### Minimum direct gap and surface energy calculated for films that contain chlorine

VASP 6.6.1 calculations at the PBE level were carried out for 14 films that contain chlorine, and the resulting minimum direct gap and surface energy are tabulated below.

| crystal | crystal structure | film | minimum direct gap (eV) | surface energy (J/m²) |
|---|---|---|---|---|
| CaClF(11-20) | P6_3/mmc | 3.9 Å | 5.43 | 0.29 |
| CsK3Cl4(11-20) | R-3m | 11.6 Å | 4.23 | 0.22 |
| K3BrCl2(001) | Immm | 20.7 Å | 4.21 | 0.27 |
| K5BrCl4(11-20) | R-3m | 6.8 Å | 3.81 | 0.25 |
| CsRbICl(11-20) | R3m | 5.1 Å | 3.75 | 0.12 |
| Na4AgCl5(100) | Immm | 4.0 Å | 3.61 | 0.18 |
| Li2ICl(11-20) | R-3m | 10.0 Å | 3.60 | 0.14 |
| CsAgCl2(001) | Cmcm | 5.8 Å | 2.85 | 0.10 |
| Tl2SnCl6(111) | Fm-3m | 17.8 Å | 2.56 | 0.03 |
| Na3Ag2Cl5(100) | C2/m | 22.9 Å | 2.36 | 0.37 |
| CsRbPtCl6(110) | F-43m | 7.4 Å | 2.15 | 0.09 |
| K2PdCl6(111) | Fm-3m | 5.7 Å | 1.50 | 0.06 |
| CuCl(11-20) | wurtzite | 7.6 Å | 1.44 | 0.00 |
| Cs3ClO(010) | Pnma | 4.5 Å | 1.13 | 0.08 |

Where the minimum direct gap is larger, the surface energy is, as a rule, higher too. Against this trend, the surface energy of CsRbICl(11-20) (0.12 J/m²) is lower than that of Na3Ag2Cl5(100) (0.37 J/m²), even though the minimum direct gap of CsRbICl(11-20) (3.75 eV) is larger than that of Na3Ag2Cl5(100) (2.36 eV). The largest minimum direct gap in the table is found for CaClF(11-20) (5.43 eV), the smallest for Cs3ClO(010) (1.13 eV).